### Calculated surface energy, minimum direct gap, ionisation energy and electron affinity of films with (110) faces

Below are surface energy, minimum direct gap, ionisation energy and electron affinity for 14 films with (110) faces. These are calculated values, obtained with PBEsol in Quantum ESPRESSO 7.5.

```
crystal       crystal structure    film  surface energy (J/m²)  minimum direct gap (eV)  ionisation energy (eV)  electron affinity (eV)
TiO2(110)              P4_2/mnm   9.7 Å                    0.9                      1.4                    7.46                   6.019
GeS2(110)                 I-42d   5.9 Å                    0.6                      2.0                    6.59                   4.642
TaBO4(110)             I4_1/amd   8.8 Å                    1.7                      3.4                    8.02                   4.629
CdS(110)            zinc blende  10.3 Å                    0.4                      1.5                    5.94                   4.426
TaBiO4(110)            I4_1/amd   7.9 Å                    0.7                      3.1                    7.39                   4.377
InAgS2(110)               I-42d   6.2 Å                    0.4                      1.5                    5.85                   4.347
HgCdTe2(110)             Pmc2_1   4.0 Å                    0.2                      1.3                    5.18                   3.877
BeTe(110)           zinc blende  13.9 Å                    0.5                      2.0                    5.22                   3.845
ZnTe(110)           zinc blende  12.8 Å                    0.3                      1.7                    5.13                   3.469
ZnSe(110)           zinc blende   4.0 Å                    0.3                      2.4                    5.79                   3.361
SiO2(110)                 I-42d   5.3 Å                    1.2                      4.2                    7.46                   3.306
CaTe(110)             rock salt   6.7 Å                    0.7                      0.9                    3.94                   3.042
ZrO2(110)              I4_1/amd   7.1 Å                    1.7                      3.3                    5.90                   2.639
Na2Te(110)         antifluorite  10.2 Å                    0.3                      2.1                    4.69                   2.570
```

With 5.94 eV and 5.90 eV, the ionisation energies of CdS(110) and ZrO2(110) nearly match. Their surface energies, 0.4 J/m² and 1.7 J/m², do not. Crystals with a higher ionisation energy mostly have a higher surface energy as well.

The tendency does not hold for ZnSe(110) and CaTe(110). Here ZnSe(110) has the higher ionisation energy, 5.79 eV against 3.94 eV, but a lower surface energy, 0.3 J/m² against 0.7 J/m². Mean surface energy: 1.2 J/m² for the 5 crystals that contain oxygen, 0.4 J/m² for the rest.